Volume per atom, density of states near the Fermi level and formation energy for crystals of space group P4/mmm

Below you will find 12 crystals of space group P4/mmm. Their volume per atom, density of states near the Fermi level and formation energy were computed with r2SCAN in the unnamed code.

```
crystal    volume per atom (Å³)  DOS within 0.2 eV of the Fermi level (states/eV per atom)  formation energy (eV/atom)
Zn3SnO4                   11.72                                                       0.08                      −1.157
Sr2ZrNbO6                 13.72                                                       0.23                      −3.297
Sr2HfTaO6                 13.53                                                       0.23                      −3.347
BaCaNb2O6                 13.27                                                       0.24                      −3.051
Hf3TiN4                   11.17                                                       0.35                      −1.884
HfTi3N4                   10.13                                                       0.41                      −1.912
Y2ZnPt                    21.88                                                       0.53                      −0.866
VMo7                      15.33                                                       0.54                      −0.062
TaAlPt2                   15.22                                                       0.60                      −0.842
Ti5Cu3                    14.95                                                       0.78                      −0.098
Ti4NiRh5                  14.25                                                       0.85                      −0.702
Ti3W                      16.70                                                       1.67                       0.080
```

The volume per atom ranges from 10.13 Å³ for HfTi3N4 up to 21.88 Å³ for Y2ZnPt. On the whole, a higher formation energy goes with a larger volume per atom in this table. Expect some exceptions.

Compare Zn3SnO4 with Sr2ZrNbO6: Zn3SnO4 has a higher formation energy (−1.157 eV/atom versus −3.297 eV/atom), and still its volume per atom of 11.72 Å³ is smaller than the 13.72 Å³ of Sr2ZrNbO6. Taking only the 3 crystals that contain hafnium, the mean volume per atom comes to 11.61 Å³. The rest of the table gives 15.23 Å³.